Using VASP at the r2SCAN+SOC level, the minimum direct gaps were computed for 6 crystals of two elements, and the table below reports them. The structures used here were relaxed beforehand with PBE, a separate method from the one used for the properties. No calculation is needed for the mean atomic mass, since it follows from the formula alone.

| crystal | minimum direct gap (eV) | mean atomic mass (u) |
|---|---|---|
| HfC (zinc blende) | 0.5 | 95.25 |
| BP (wurtzite) | 2.9 | 20.89 |
| SiC (zinc blende) | 5.0 | 20.05 |
| CsF (rock salt) | 6.2 | 75.95 |
| RbF (rock salt) | 6.2 | 52.23 |
| KF (rock salt) | 6.6 | 29.05 |

The minimum direct gap gives little indication of the mean atomic mass here, since the two do not follow each other in any clear way. Averaged over the 3 crystals that contain fluorine, the minimum direct gap is 6.3 eV. For the rest of the table the mean is 2.8 eV.